**Maximum gap near the Fermi level and maximum atomic spin moment of point defects in crystals that contain gallium**

The table lists the maximum gap near the Fermi level and maximum atomic spin moment of 8 point defects in crystals that contain gallium. The values were calculated with LDA in GPAW 26.7.0. The calculations used structures relaxed beforehand with r2SCAN.

```
crystal   crystal structure                                     defect  max. gap near the Fermi level (eV)  max. spin moment of an atom (μB)
AlGa5N6                  R3                                     10% Fe                                0.62                             3.608
GaP             zinc blende                 Ta-doped, cell of 32 atoms                                0.85                             0.888
ZnGa2S4                 I-4                 Sb-doped, cell of 35 atoms                                1.33                             0.208
GaN             zinc blende                 Ru-doped, cell of 32 atoms                                1.33                             0.457
AlGa2N3                Imm2               Al vacancy, cell of 29 atoms                                1.86                             0.230
AlGaB2N4               Amm2  N vacancy (next to 2 B), cell of 31 atoms                                2.06                             0.059
Ga2O3                  R-3c               Ga vacancy, cell of 39 atoms                                2.54                             0.322
AlGaO3                  R32                                   12.5% Zn                                3.69                             0.111
```

The maximum atomic spin moment ranges from 0.059 μB for the N vacancy in AlGaB2N4 to 3.608 μB for AlGa5N6 with 10% Fe. The maximum atomic spin moment and the maximum gap near the Fermi level tend to move in opposite directions. A larger maximum atomic spin moment usually goes with a smaller maximum gap near the Fermi level. The tendency does not hold for the Ga vacancy in Ga2O3 and Sb-doped ZnGa2S4. The maximum atomic spin moment of the Ga vacancy in Ga2O3 is larger: 0.322 μB against 0.208 μB. But its maximum gap near the Fermi level is larger: 2.54 eV against 1.33 eV.